### Survey of distance to the site's neighbours, change in volume per atom and substitution energy across silicon-doped crystals

Listed below are 15 silicon-doped crystals together with their distance to the site's neighbours, change in volume per atom and substitution energy, each obtained from a PET-OMAD-S calculation in UPET.

| crystal | crystal structure | defect | mean distance to neighbours (Å) | change in volume (%) | substitution energy (eV) |
|---|---|---|---|---|---|
| GaAlN2 | P3m1 | Si-doped, cell of 36 atoms | 1.78 | -1.22 | -1.327 |
| Ga2InN3 | I-4m2 | Si-doped, +2% biaxial strain in the (001) plane, cell of 30 atoms | 1.80 | -0.87 | -1.382 |
| Ga4InN5 | R3m | Si-doped, cell of 30 atoms | 1.80 | -1.05 | -1.089 |
| IrO2 | P4_2/mnm | Si-doped, cell of 24 atoms | 1.83 | -2.83 | -4.744 |
| Ga2O3 | R-3c | Si-doped, cell of 40 atoms | 1.83 | -1.08 | -1.224 |
| SnO2 | P4_2/mnm | Si-doped, cell of 24 atoms | 1.85 | -4.66 | -2.013 |
| B4PN3 | Pmm2 | Si-doped, cell of 32 atoms | 1.92 | -0.13 | 1.522 |
| Al3Ga2InP6 | Pm | Si-doped, cell of 24 atoms | 2.29 | -0.80 | 0.553 |
| Al3GaInAs5 | R3m | Si-doped, cell of 40 atoms | 2.42 | -0.33 | 1.084 |
| Ga2In2AsP3 | R3m | Si-doped, cell of 32 atoms | 2.44 | 0.35 | 1.234 |
| GaInSbAs | P3m1 | Si-doped, cell of 36 atoms | 2.49 | -0.78 | 0.769 |
| InMo6As | Pm-3 | Si-doped, cell of 32 atoms | 2.72 | -1.48 | -2.098 |
| Pt | fcc | Si-doped, cell of 27 atoms | 2.72 | -0.64 | -1.492 |
| Al4CuRu | R-3m | Si-doped, cell of 24 atoms | 2.74 | -1.39 | -0.762 |
| Ga2InBi2Sb | P3m1 | Si-doped, cell of 24 atoms | 2.74 | 0.12 | 0.742 |

Of the crystals listed, Si-doped Ga2In2AsP3 has the largest change in volume per atom, at 0.35 %, and Si-doped SnO2 the smallest change in volume per atom, at -4.66 %. Taken as a whole, the table suggests that a larger change in volume per atom usually accompanies a higher substitution energy. One departure from the trend involves Si-doped Al4CuRu and Si-doped Pt. The substitution energy is -0.762 eV for Si-doped Al4CuRu and -1.492 eV for Si-doped Pt, whereas the change in volume per atom is -1.39 % and -0.64 % respectively, so the change in volume per atom of Si-doped Al4CuRu is smaller despite its higher substitution energy. A mean change in volume per atom of -2.86 % is found for the 3 crystals that contain oxygen, and one of -0.69 % for those that do not.